For 6 films with (0001) faces, the mean nearest-neighbour distance and surface energy were calculated with PET-OMat-S+D3(BJ), using UPET, and are collected in the following table.

| crystal | crystal structure | film | mean nearest-neighbour distance (Å) | surface energy (J/m²) |
|---|---|---|---|---|
| Si3N4(0001) | P6_3/m | 5.9 Å | 1.665 | 3.00 |
| Ge3N4(0001) | P6_3/m | 7.7 Å | 1.806 | 2.26 |
| Al2O3(0001) | R-3c | 6.5 Å | 1.785 | 1.95 |
| Rh2O3(0001) | R-3c | 9.3 Å | 1.978 | 1.66 |
| Gd2O3(0001) | P-3m1 | 5.8 Å | 2.320 | 1.04 |
| Sc2O3(0001) | P-3m1 | 16.7 Å | 2.110 | 0.83 |

The largest mean nearest-neighbour distance in the table is found for Gd2O3(0001) (2.320 Å), and the smallest for Si3N4(0001) (1.665 Å). The mean nearest-neighbour distance and the surface energy broadly run in opposite directions: the crystals with a larger mean nearest-neighbour distance mostly have a lower surface energy. This does not hold for Ge3N4(0001) and Al2O3(0001). The mean nearest-neighbour distance of Ge3N4(0001) is larger (1.806 Å against 1.785 Å), but its surface energy is higher, at 2.26 J/m² against 1.95 J/m².